Calculated Young's modulus and bulk modulus for crystals that contain arsenic

We ran MACE-MPA-0 calculations in MACE 0.3.16 on 14 crystals that contain arsenic, and what you see in the table are the resulting Young's modulus and bulk modulus.

```
crystal                Young's modulus (GPa)  bulk modulus (GPa)
Ga3SbAsP (Imm2)                         81.8                60.5
AlGa3Sb3As (Cm)                         67.5                50.8
Al2InAsP2 (Cm)                          93.7                82.1
ScPb2AsO6 (Fm-3m)                      181.3               153.9
ScCo6AsP3 (P-6m2)                      240.8               197.1
AlGa3InAs4N (Cm)                        81.1                68.8
PdGeAs (half-Heusler)                   32.9                83.4
InNi2As (Pmn2_1)                       105.4               103.5
Fe6Ni2AsP3 (Pm)                        151.9               140.1
AlGa2In2Sb3As2 (Cm)                     59.0                47.7
Ga6Sb3AsP2 (P31m)                       77.5                58.1
AlGa2SbAs2 (I-4m2)                      75.0                58.7
Al3GaInAs3P2 (Cm)                       91.5                78.4
BAs (wurtzite)                         210.9               165.5
```

For Young's modulus, the two ends are ScCo6AsP3 at 240.8 GPa and PdGeAs at 32.9 GPa. Now compare Young's modulus with bulk modulus: crystals with a higher Young's modulus mostly have a higher bulk modulus too. Not every crystal fits, though. Ga3SbAsP has a Young's modulus of 81.8 GPa against 32.9 GPa for PdGeAs, but its bulk modulus, at 60.5 GPa, is lower than the 83.4 GPa of PdGeAs.